# Films that contain tantalum compared by work function and surface energy

This table gives the work function and surface energy of 17 films that contain tantalum. The figures were calculated, using r2SCAN within VASP.

```
crystal         crystal structure    film  work function (eV)  surface energy (J/m²)
TaSi2C3(11-20)               P3m1   8.5 Å               4.317                  1.181
Ti2TaBi(110)               P4/mmm   7.4 Å               4.204                  1.310
Mg2TaPt3(110)              P4/mmm   8.1 Å               4.481                  1.907
Ta4NbC4(001)                 I4/m   4.4 Å               3.413                  2.079
Hf2Ta3(001)                  C2/m   8.7 Å               3.391                  2.241
TaW2Si6(100)                 C2/m   7.9 Å               4.383                  2.373
TiTa4Mo5(110)              P4/mmm   9.0 Å               4.678                  2.687
TaWN2(100)                   Imm2   4.3 Å               4.053                  2.837
TaNbCN(11-20)                P3m1   8.9 Å               4.308                  2.841
TaNbP2(010)                  Imm2   8.4 Å               4.820                  2.887
TaW(010)                     P2/m  20.4 Å               4.826                  2.990
TaNbN2(110)                Cmc2_1  12.3 Å               2.883                  3.089
TaNbC2(11-20)                R-3m   9.4 Å               3.828                  3.246
Ta8Pt(100)                 I4/mmm   9.6 Å               3.879                  3.305
Ta2N(11-20)                 P-31m  10.5 Å               3.890                  3.373
TiTa2C3(001)                 Immm  18.7 Å               4.001                  3.844
TaAg(001)                  P4/nmm   6.0 Å               4.766                  4.290
```

The work function ranges from 2.883 eV for TaNbN2(110) up to 4.826 eV for TaW(010). Across the table, the work function does not follow the surface energy in any clear way.